**Table of ionisation energy, electron affinity and band gap for films that contain silicon**

Using VASP with PBE, ionisation energy, electron affinity and band gap were computed for 10 films that contain silicon, and these values make up the table below. Structural relaxation was not part of these runs: it had been done before with r2SCAN.

| crystal | crystal structure | film | ionisation energy (eV) | electron affinity (eV) | band gap (eV) |
|---|---|---|---|---|---|
| LaTaSiGeO8(100) | I-4m2 | 10.4 Å | 6.8 | 4.217 | 2.597 |
| SiO2(001) | rutile | 8.0 Å | 6.7 | 4.064 | 2.648 |
| Y2Si2O7(010) | P2_1/c | 10.8 Å | 6.4 | 2.186 | 4.185 |
| Si5Ge(100) | Imm2 | 5.8 Å, H-capped | 4.8 | 3.338 | 1.460 |
| Si2Ge3Sn(100) | I-4m2 | 4.1 Å, H-capped | 4.6 | 3.217 | 1.400 |
| SiSn(10-10) | wurtzite | 7.3 Å, H-capped | 4.6 | 3.594 | 0.998 |
| SiGe5(100) | I-4m2 | 6.0 Å, H-capped | 4.6 | 3.160 | 1.401 |
| SiGe(10-10) | P6_3mc | 10.2 Å, H-capped | 4.4 | 3.662 | 0.721 |
| SiGe2(100) | C2/m | 17.8 Å, H-capped | 4.3 | 3.492 | 0.805 |
| Si5Sn(010) | Imm2 | 17.8 Å, H-capped | 4.3 | 3.731 | 0.528 |

Next, set ionisation energy against band gap. On the whole, the crystals with a higher ionisation energy are those with a larger band gap. Compare LaTaSiGeO8(100) with Y2Si2O7(010). With 6.8 eV against 6.4 eV, LaTaSiGeO8(100) has the higher ionisation energy, and still its band gap is smaller: 2.597 eV against 4.185 eV. Averaged over the 3 crystals that contain oxygen, the ionisation energy comes to 6.6 eV, compared with 4.5 eV for the rest.